**Crystals that contain oxygen, computed mean nearest-neighbour distance and maximum atomic spin moment**

Calculations with PBEsol+U in VASP 6.6.1 were carried out for 13 crystals that contain oxygen. The table gives the resulting mean nearest-neighbour distance and maximum atomic spin moment. These results do not indicate whether every crystal listed can be prepared, and some are purely hypothetical.

<table>
<tr><th>crystal</th><th>structure</th><th>mean nearest-neighbour distance (Å)</th><th>max. spin moment of an atom (μB)</th></tr>
<tr><td>MnAlCdAgO4</td><td>I-4</td><td>1.934</td><td>4.576</td></tr>
<tr><td>SrMnO3</td><td>P6_3/mmc</td><td>2.067</td><td>3.037</td></tr>
<tr><td>NaGdO2</td><td>I4_1/amd</td><td>2.323</td><td>6.849</td></tr>
<tr><td>AlFeO3</td><td>R32</td><td>1.904</td><td>4.335</td></tr>
<tr><td>FeO</td><td>R-3m</td><td>2.123</td><td>3.708</td></tr>
<tr><td>MnO2</td><td>P4_2nm</td><td>1.883</td><td>3.020</td></tr>
<tr><td>NdCu2BiSe2O2</td><td>P4mm</td><td>2.392</td><td>2.855</td></tr>
<tr><td>Be3CoO4</td><td>I-42m</td><td>1.695</td><td>2.705</td></tr>
<tr><td>CeCu2BiSe2O2</td><td>P4mm</td><td>2.401</td><td>0.798</td></tr>
<tr><td>NiO</td><td>R-3m</td><td>2.052</td><td>1.717</td></tr>
<tr><td>SrTi3O6</td><td>P4/mmm</td><td>2.095</td><td>1.742</td></tr>
<tr><td>MnO</td><td>R-3m</td><td>2.216</td><td>4.553</td></tr>
<tr><td>MnPbO3</td><td>P6_3/mmc</td><td>2.070</td><td>3.059</td></tr>
</table>

The maximum atomic spin moment ranges from 0.798 μB for CeCu2BiSe2O2 to 6.849 μB for NaGdO2. The table does not suggest any clear connection between the maximum atomic spin moment and the mean nearest-neighbour distance.